The volumes per atom in the following table are calculated values. They were obtained with MACE-MPA-0 in MACE for 8 crystals of space group C2/c that contain nitrogen. The mean atomic mass follows from the formula of each crystal, so it is not a calculated result.

```
crystal,mean atomic mass (u),volume per atom (Å³)
Hf2N2O,80,12.59
ZrHfTiN3,60,11.27
Zr2NbN3,53,11.84
AlIn2N3,50,11.55
TiNbVN3,39,9.68
Sc3InN4,38,11.77
ZrTi2N3,38,10.57
AlGa2N3,35,9.28
```

Of all crystals in the table, Hf2N2O has the largest volume per atom (12.59 Å³), and AlGa2N3 has the smallest volume per atom (9.28 Å³). If you compare the mean atomic mass and the volume per atom column, you will see that a higher mean atomic mass mostly goes with a larger volume per atom. Not every pair fits. Take ZrHfTiN3 (mean atomic mass 60 u, volume per atom 11.27 Å³) and Sc3InN4 (mean atomic mass 38 u, volume per atom 11.77 Å³): ZrHfTiN3 has the higher mean atomic mass, yet its volume per atom is smaller.